Point defects in crystals that contain zinc: calculated substitution energy, maximum gap near the Fermi level and change in volume per atom

The table below lists the substitution energy, maximum gap near the Fermi level and change in volume per atom of 13 point defects in crystals that contain zinc, calculated with r2SCAN in the unnamed plane-wave code.

| crystal | crystal structure | defect | substitution energy (eV) | max. gap near the Fermi level (eV) | change in volume (%) |
|---|---|---|---|---|---|
| ZnGa2O4 | spinel | Al-doped, cell of 28 atoms | −1.130 | 3.1 | 0.7 |
| ZnSiN2 | Pna2_1 | Sb-doped, cell of 32 atoms | 6.575 | 2.1 | 4.1 |
| ZnCdSi2As4 | I-4 | Hg-doped, cell of 64 atoms | 0.897 | 1.2 | 0.7 |
| ZnHg2Te3 | C2 | Li-doped, cell of 24 atoms | −0.834 | 0.7 | −3.5 |
| Zn3SeS2 | P3m1 | Cl-doped, cell of 48 atoms | 1.599 | 2.0 | 0.8 |
| ZnCN2 | I-42d | Hg-doped, cell of 48 atoms | 2.550 | 3.0 | 2.1 |
| CaMgZn4As4 | P2/m | Lu-doped, cell of 40 atoms | 0.863 | 0.4 | −0.5 |
| ZnAg2SiO4 | Pc | Cd-doped, cell of 32 atoms | 1.012 | 0.9 | 2.1 |
| Zn7TeSe2S4 | R3m | In-doped, cell of 42 atoms | 1.881 | 0.5 | 2.1 |
| Zn2Si2As3P | C2 | S-doped, cell of 32 atoms | 0.812 | 1.2 | 0.3 |
| Zn4SeS3 | R3m | Hg-doped, cell of 32 atoms | 1.657 | 1.9 | 1.8 |
| ZnAg2GeTe4 | I-4 | Ga-doped, cell of 32 atoms | −0.574 | 0.5 | −0.4 |
| CdZnS2 | R3m | Al-doped, cell of 32 atoms | 0.809 | 1.6 | 1.4 |

At the top of the substitution energy range sits Sb-doped ZnSiN2 with 6.575 eV. At the bottom is Al-doped ZnGa2O4 with −1.130 eV. Crystals with a higher substitution energy mostly have a larger change in volume per atom as well, though not in every case.

One exception: Lu-doped CaMgZn4As4 has the higher substitution energy (0.863 eV against −1.130 eV for Al-doped ZnGa2O4), yet its change in volume per atom (−0.5 %) is smaller than that of Al-doped ZnGa2O4 (0.7 %). Likewise, Hg-doped ZnCdSi2As4 shows a higher substitution energy than Al-doped CdZnS2 (0.897 eV vs. 0.809 eV), while its change in volume per atom is smaller (0.7 % vs. 1.4 %).

For these neutral defects, the energies assume exchange of atoms with the pure elements.